**Effective electron mass, effective hole mass and minimum direct gap of crystals of space group R3 that contain oxygen**

This table lists the effective electron mass, effective hole mass and minimum direct gap of 6 crystals of space group R3 that contain oxygen, calculated with LDA in Quantum ESPRESSO. Before the present calculations, each structure was relaxed with PBEsol. The column of mean atomic mass is computed from composition, not from the calculations.

```
crystal    electron mass (mₑ)  hole mass (mₑ)  minimum direct gap (eV)  mean atomic mass (u)
Al2GaInO6                 0.3             1.8                      3.3                 33.45
Sc2AlGaO6                 2.4             1.6                      4.4                 28.26
TiPbBi2O6                 0.9             1.1                      2.3                 76.90
Al2GeSnO6                 0.7             1.6                      1.9                 34.13
Al3InO6                   0.4             2.1                      3.7                 29.18
Li2TaSbO6                 0.7             2.1                      3.5                 41.26
```

In general, a larger minimum direct gap is accompanied by a lower mean atomic mass, with some exceptions. TiPbBi2O6 and Al2GeSnO6 run against the tendency: with a minimum direct gap of 2.3 eV against 1.9 eV, TiPbBi2O6 has the larger minimum direct gap, whereas its mean atomic mass, 76.90 u against 34.13 u, is higher.